### Calculated band gaps for crystals of space group R-3m that contain antimony

The values below were calculated, not measured. They cover band gaps for 6 crystals of space group R-3m that contain antimony and were obtained with PBE+D3(BJ) in CP2K 2026.2. These calculations used structures relaxed previously with PBEsol. The mean atomic mass needed no calculation beyond the formula.

```
crystal,mean atomic mass (u),band gap (eV)
GaSb,95.74,0.0
NaAg4Sb2,99.71,0.0
Hg4Sb,184.82,0.0
LiAgSb2F12,36.64,1.9
NaLiSb2F12,31.34,5.0
KLiSb2F12,32.35,5.1
```

Crystals that contain fluorine, 3 in all, averaged 4.0 eV in band gap, against 0.0 eV for the remaining ones. In most pairs of crystals, the one with the higher mean atomic mass had the smaller band gap. KLiSb2F12 and NaLiSb2F12 did not fit the tendency. KLiSb2F12 had the higher mean atomic mass, 32.35 u against 31.34 u, and still the larger band gap, 5.1 eV against 5.0 eV.

Measured band gaps are usually larger than those calculated with PBE+D3(BJ). These results say nothing about whether each crystal can be made. Some of them exist only on paper.